Here are 14 crystals of 5 elements. The columns show maximum zone-centre phonon frequencies without LO shift. These are calculated values. The method is SevenNet-0, and the program is SevenNet. One column is not computed: the mean atomic mass. It is taken from the formula.

| crystal | mean atomic mass (u) | max. phonon at Γ, no LO shift (cm⁻¹) |
|---|---|---|
| Ba2SrCaAg4Bi4 (C2/m) | 139.15 | 121.5 |
| Ba2Na4SrCaBi4 (C2/m) | 110.85 | 156.8 |
| CsRbPdIBr5 (Imm2) | 94.58 | 195.6 |
| Ta2Nb2RuMoN6 (P-6) | 69.06 | 574.1 |
| SrHfSnPbO6 (P4/mmm) | 68.80 | 761.4 |
| MgAg2GeSe2S2 (Fmm2) | 66.84 | 316.9 |
| Ba3SrZr2Nb2O12 (I4mm) | 52.99 | 753.8 |
| SrDyMgSbO6 (F-43m) | 49.22 | 826.5 |
| RbZn2BBr2O3 (R32) | 48.32 | 1211.2 |
| SrLiLaZr3O9 (P3m1) | 43.41 | 835.5 |
| CaYCuAgO5 (P4mm) | 42.27 | 563.5 |
| BaCaZrTiO6 (P4mm) | 41.25 | 794.2 |
| NaLiTaNbO6 (R3) | 39.98 | 886.9 |
| BaAlGaH2O3 (P-62c) | 35.51 | 1143.9 |

A higher mean atomic mass mostly goes with a lower maximum zone-centre phonon frequency without LO shift. The link is not strict. SrHfSnPbO6 and CaYCuAgO5 break this trend. SrHfSnPbO6 has the higher mean atomic mass of the two, 68.80 u against 42.27 u. Yet its maximum zone-centre phonon frequency without LO shift is higher: 761.4 cm⁻¹ against 563.5 cm⁻¹. RbZn2BBr2O3 and BaCaZrTiO6 break the tendency too. RbZn2BBr2O3 has the higher mean atomic mass, with 48.32 u against 41.25 u. Yet its maximum zone-centre phonon frequency without LO shift is higher. It is 1211.2 cm⁻¹, against 794.2 cm⁻¹ for BaCaZrTiO6. Consider the crystals that contain oxygen. There are 9 of them. On average their maximum zone-centre phonon frequency without LO shift is 864.1 cm⁻¹, against 273.0 cm⁻¹ for the others.